Results: minimum optical phonon frequency and refractive index for crystals of three elements

I ran PBEsol calculations in VASP for 13 crystals of three elements and collected their minimum optical phonon frequency and refractive index in the table below.

| crystal | structure | min. optical phonon at Γ (cm⁻¹) | long-wavelength refractive index |
|---|---|---|---|
| Mg2SiO4 | P-3m1 | 145.26 | 1.69 |
| BaTeO3 | P2_1/m | 39.87 | 2.04 |
| AlGaO3 | R-3c | −173.68 | 2.01 |
| MgNb2O6 | P4_2/mnm | −90.26 | 2.44 |
| Zr3Si3N8 | R3 | 111.76 | 2.68 |
| LiS3I | P6_3 | 19.74 | 2.27 |
| Ca2PbO4 | Pbam | 75.13 | 2.17 |
| HfTi3O8 | Cmmm | −76.97 | 2.65 |
| LiNO2 | Imm2 | 130.63 | 1.68 |
| Al5As3P2 | R3m | 53.39 | 3.00 |
| K4SnO4 | P-43m | 27.46 | 1.75 |
| CsLiCl2 | P4/nmm | 33.15 | 1.66 |
| TiSnO4 | Cmmm | −95.63 | 2.41 |

The refractive index and the minimum optical phonon frequency do not appear to be related in any clear way here. I get the highest minimum optical phonon frequency for Mg2SiO4, at 145.26 cm⁻¹, and the lowest minimum optical phonon frequency for AlGaO3, at −173.68 cm⁻¹. Where the table shows a phonon frequency below zero, the frequency is in fact imaginary, so the structure would not stay in this form.